Below, the table shows the density, Young's modulus, elastic constant C12 and elastic constant C13 of 11 crystals that contain zirconium, as we calculate them with MACE-MPA-0 in MACE.

```
crystal	density (g/cm³)	Young's modulus (GPa)	C12 (GPa)	C13 (GPa)
ZrZn4As2P2 (P4/mmm)	5.14	74.58	47.48	55.99
ZrNi6Si6 (P6/mmm)	6.39	269.46	105.21	88.34
Ba3ZrTi2O9 (P-3m1)	5.95	233.38	96.90	91.25
ZrTa2Si3 (P-3m1)	8.53	200.57	43.34	102.65
ZrNbPb2O6 (P4/m)	8.10	133.62	113.45	113.01
Zr7Pb2O16 (R-3)	6.52	187.93	142.81	129.77
Zr6FeS2 (P-62m)	6.71	144.06	111.64	130.61
Zr3Hf3C2N2 (R32)	9.76	261.29	143.14	132.32
Zr2HfNbN4 (R3m)	8.98	303.95	180.26	211.36
ZrNb2WN4 (P3m1)	9.71	342.71	183.04	220.09
ZrTiWN3 (P3m1)	9.41	224.21	211.59	222.85
```

The density ranges from 5.14 g/cm³ for ZrZn4As2P2 up to 9.76 g/cm³ for Zr3Hf3C2N2. The density and the elastic constant C13 mostly rise together: a higher density usually comes with a higher elastic constant C13. Compared with Zr7Pb2O16, ZrTa2Si3 goes against the trend. It has a higher density, 8.53 g/cm³ instead of 6.52 g/cm³, and still its elastic constant C13 of 102.65 GPa is lower than the 129.77 GPa of Zr7Pb2O16.